**The Young's modulus and mean nearest-neighbour distance of crystals of space group Pm**

Below are calculated values for 14 crystals of space group Pm. The table gives the Young's modulus and mean nearest-neighbour distance, computed with GFN1-xTB in tblite.

```
crystal,Young's modulus (GPa),mean nearest-neighbour distance (Å)
In3AsP2,55.2,2.5867
AlGa7Sb2As6,69.6,2.4927
Si4GeSn3,57.8,2.4556
AlGa2In3P6,80.8,2.4469
Si5Ge2Sn,93.5,2.4357
AlGa3In2P6,86.2,2.4305
Al7GaP8,93.7,2.4036
Al3GaP4,91.8,2.4036
Al3InAs2P2,70.8,2.3949
Al5GaAs2P4,90.5,2.3897
AlGa2BAs4,92.7,2.2717
Al4GaInB2P8,101.2,2.2471
ScGa3In4N8,81.2,2.0237
Si7SnC8,310.1,1.9299
```

In general, a larger mean nearest-neighbour distance goes with a lower Young's modulus. Compare Al7GaP8 with ScGa3In4N8. The mean nearest-neighbour distance is 2.4036 Å for Al7GaP8 and 2.0237 Å for ScGa3In4N8. The Young's modulus is 93.7 GPa for Al7GaP8 and 81.2 GPa for ScGa3In4N8, so it is higher for the crystal with the larger mean nearest-neighbour distance. Si5Ge2Sn and Al3InAs2P2 form one more exception. The mean nearest-neighbour distance is larger for Si5Ge2Sn (2.4357 Å) than for Al3InAs2P2 (2.3949 Å). The Young's modulus, however, is higher for Si5Ge2Sn. It is 93.5 GPa, compared with 70.8 GPa for Al3InAs2P2. The mean nearest-neighbour distance is largest for In3AsP2 (2.5867 Å) and smallest for Si7SnC8 (1.9299 Å).